## Density of states near the Fermi level, distance to the site's neighbours and change in volume per atom of point defects in crystals that contain carbon

For this table we took 14 point defects in crystals that contain carbon and ran r2SCAN calculations in GPAW 26.7.0 to get their density of states near the Fermi level, distance to the site's neighbours and change in volume per atom.

| crystal | crystal structure | defect | DOS within 0.4 eV of the Fermi level (states/eV per atom) | mean distance to neighbours (Å) | change in volume (%) |
|---|---|---|---|---|---|
| Hf3Al2WC2 | P3m1 | 25% Si | 0.38 | 2.603 | 4.510 |
| Hf2SiC | Imm2 | 25% Sn | 0.59 | 2.370 | 4.296 |
| ZrTiCN | R3m | 25% Sn | 0.31 | 2.261 | 3.344 |
| VWC2 | Pmm2 | 25% B | 0.78 | 2.180 | 2.542 |
| Si4GeC3 | Amm2 | 16.7% B | 0.09 | 1.993 | 2.415 |
| TiTa2NbC4 | Cmmm | 25% B | 0.30 | 2.247 | 2.285 |
| Si3Ge4C | P3m1 | Sn-doped, cell of 32 atoms | 0.10 | 2.487 | 1.939 |
| Si2GeC | R3m | 12.5% Al, +0.5% biaxial strain in the (0001) plane | 0.11 | 2.143 | 1.128 |
| NbSiC2 | Pm | 20% Ta | 0.29 | 2.149 | -0.093 |
| Ti2TaSiC2 | P-6m2 | 25% W | 0.38 | 2.191 | -0.189 |
| TiTa7Al2C6 | P3m1 | 16.7% N | 0.35 | 2.200 | -0.398 |
| Hf2SnC | P6_3/mmc | 25% N | 0.34 | 2.275 | -1.054 |
| TiNbAlC | P-3m1 | 25% N | 0.34 | 2.189 | -1.131 |
| HfC | rock salt | 25% W | 0.27 | 2.280 | -5.489 |

Put side by side, density of states near the Fermi level and change in volume per atom showed no clear relation for these crystals. Of all the crystals, Hf3Al2WC2 with 25% Si had the largest change in volume per atom, 4.510 %, and HfC with 25% W had the smallest change in volume per atom, -5.489 %.